**Crystals of space group P3m1 that contain iodine compared by density and lattice parameter a**

None of the values below were measured. The density and lattice parameter a of these 11 crystals of space group P3m1 that contain iodine were calculated with r2SCAN+rVV10 in VASP. Mean atomic mass comes straight from the formula rather than from the calculations.

\begin{tabular}{lrrr}
\hline
crystal & mean atomic mass (u) & density (g/cm³) & a (Å) \\
\hline
Ag2PbBiI & 152 & 8.193 & 4.646 \\
Ag2PbSbI & 134 & 7.505 & 4.594 \\
PbI2 & 154 & 5.980 & 4.569 \\
Cd2AsI & 107 & 5.330 & 4.493 \\
PbIBr & 138 & 5.951 & 4.476 \\
Ag2PbAsI & 125 & 7.570 & 4.434 \\
Ag2PbPI & 116 & 7.324 & 4.344 \\
AsTeI & 110 & 5.698 & 4.047 \\
SnPI & 92 & 5.198 & 3.952 \\
Mg2IBr3 & 69 & 4.053 & 3.918 \\
HfPI & 112 & 6.799 & 3.845 \\
\hline
\end{tabular}

Looking at lattice parameter a alone, Ag2PbBiI leads with 4.646 Å, and HfPI trails with 3.845 Å. Where the mean atomic mass is higher, the lattice parameter a is mostly larger too.

The tendency has exceptions, among them Ag2PbPI and Cd2AsI. Although the mean atomic mass of Ag2PbPI is higher, at 116 u against 107 u, its lattice parameter a is smaller: 4.344 Å against 4.493 Å. For lattice parameter a, the 6 crystals that contain lead average 4.511 Å, against 4.051 Å for the others.